### Table of bulk modulus, effective electron mass and mean nearest-neighbour distance for crystals of space group R-3m

Values of bulk modulus, effective electron mass and mean nearest-neighbour distance for 9 crystals of space group R-3m. They were calculated in VASP with PBEsol.

| crystal | bulk modulus (GPa) | electron mass (mₑ) | mean nearest-neighbour distance (Å) |
|---|---|---|---|
| LiHF2 | 52.6 | 0.74 | 1.3606 |
| Li3AgH4F8 | 46.8 | 0.70 | 1.3923 |
| HfGe5N8 | 216.0 | 0.18 | 1.9418 |
| Mg2AlGa3O8 | 179.9 | 0.30 | 1.9536 |
| Cs2O | 6.4 | 0.35 | 2.8211 |
| KScTe2 | 33.0 | 0.59 | 3.0583 |
| SrMgTe2 | 42.2 | 0.36 | 3.0699 |
| Ba2AsCl | 28.3 | 0.43 | 3.2379 |
| CsBiTe2 | 27.2 | 0.14 | 3.3010 |

For bulk modulus, the top value is 216.0 GPa, for HfGe5N8. The bottom value is 6.4 GPa, for Cs2O. A larger mean nearest-neighbour distance mostly goes with a lower bulk modulus in this table. Compare HfGe5N8 with LiHF2. HfGe5N8 has the larger mean nearest-neighbour distance (1.9418 Å against 1.3606 Å), but its bulk modulus is higher (216.0 GPa against 52.6 GPa). Mg2AlGa3O8 and Li3AgH4F8 also break the trend. Mg2AlGa3O8 has the larger mean nearest-neighbour distance (1.9536 Å against 1.3923 Å), but its bulk modulus of 179.9 GPa is higher than the 46.8 GPa of Li3AgH4F8.